Below are 14 crystals that contain gallium with their band gaps. The values come from calculations with PBE+D3(BJ)+SOC, run in GPAW 26.7.0. The structures were relaxed with PBE before these calculations. The mean atomic mass was not calculated with the other values. It is taken from the formula.

```
crystal             band gap (eV)  mean atomic mass (u)
GaIn3P4 (P-43m)              0.60                    67
Ga2CS (R3m)                  0.93                    46
AlGa2SbP2 (I-4m2)            0.31                    58
Ga2AsP (P-4m2)               0.78                    61
AlGa2P3 (P3m1)               1.63                    43
Al2Ga4PN5 (P3m1)             0.00                    36
GaAlP2 (R3m)                 1.60                    40
Ga2AsP (R3m)                 0.68                    61
GaAlN2 (R3m)                 2.60                    31
GaAuSe2 (P3m1)               0.00                   106
AlGa2SbAs2 (I-4m2)           0.00                    73
GaSb (I-4m2)                 0.00                    96
GaP (wurtzite)               1.30                    50
GaAlN2 (P3m1)                2.77                    31
```

Crystals with a larger band gap mostly have a lower mean atomic mass. An exception is Ga2AsP (P-4m2). It has a larger band gap than Al2Ga4PN5 (0.78 eV and 0.00 eV), yet a higher mean atomic mass (61 u and 36 u).

Measured band gaps are usually larger than those calculated with PBE+D3(BJ)+SOC.